Calculated density of states near the Fermi level and Fermi velocity of 10 elemental crystals. Method PBE, program CP2K. Structures were relaxed beforehand with PBEsol.

```
crystal  structure  DOS within 0.2 eV of the Fermi level (states/eV per atom)  mean Fermi velocity (×10⁵ m/s)
Ti             hcp                                                       1.04                             2.8
Ag             hcp                                                       0.27                            13.6
Ta             bcc                                                       1.29                             6.2
Nb             bcc                                                       1.47                             5.8
Ta             fcc                                                       1.17                             5.8
Li             bcc                                                       0.48                             8.4
Cu             fcc                                                       0.30                            10.9
In             bcc                                                       0.45                            15.4
Au             hcp                                                       0.30                            12.7
Co             bcc                                                       1.33                             3.6
```

- Of all entries, In has the highest Fermi velocity and Ti the lowest Fermi velocity, with 15.4 ×10⁵ m/s and 2.8 ×10⁵ m/s.
- Fermi velocity tends to fall as density of states near the Fermi level rises in this table.
- Against the trend, Nb has a higher density of states near the Fermi level than Ti, 1.47 states/eV per atom against 1.04 states/eV per atom, while its Fermi velocity of 5.8 ×10⁵ m/s is higher than the 2.8 ×10⁵ m/s of Ti.